Point defects in crystals that contain oxygen, calculated gap between filled and empty levels and defect formation energy

Calculated values (PBE, Quantum ESPRESSO 7.5) of the gap between filled and empty levels and defect formation energy are tabulated for 8 point defects in crystals that contain oxygen.

\begin{tabular}{lrrrr}
\hline
crystal & crystal structure & defect & gap between filled and empty levels (eV) & defect formation energy (eV) \\
\hline
SiGeO4 & Pc & O vacancy (site 1 of 4), cell of 23 atoms & 3.956 & 2.86 \\
GaInO3 & C2/m & O vacancy (site 1 of 3), cell of 29 atoms & 1.542 & 3.75 \\
Mg6ZnCdO8 & P4/mmm & Cd-on-Mg antisite (site 1 of 3), cell of 32 atoms & 1.110 & 3.80 \\
CdMoSnO6 & P312 & H interstitial, cell of 28 atoms & 0.111 & -0.82 \\
ZrTi2Pb3O9 & P4mm & O vacancy (site 6 of 6), cell of 29 atoms & 0.021 & 5.01 \\
BaSrTi2O6 & R3m & Ti vacancy (site 2 of 2), cell of 29 atoms & 0.000 & 13.93 \\
BaZrO3 & I4/mcm & Ba vacancy, cell of 29 atoms & 0.000 & 8.34 \\
BaTiO3 & R3m & Ba vacancy, −1.6\% biaxial strain in the (0001) plane, cell of 34 atoms & 0.000 & 8.47 \\
\hline
\end{tabular}

The defect formation energy of the Ti vacancy in BaSrTi2O6, 13.93 eV, is the highest defect formation energy in the table. At the other end stands the H interstitial in CdMoSnO6 with -0.82 eV. Crystals with a larger gap between filled and empty levels mostly have a lower defect formation energy. An exception is the O vacancy in GaInO3: its gap between filled and empty levels is larger than that of the H interstitial in CdMoSnO6 (1.542 eV against 0.111 eV), yet its defect formation energy is higher (3.75 eV against -0.82 eV). The 3 crystals that contain barium have a mean defect formation energy of 10.25 eV, the others one of 2.92 eV.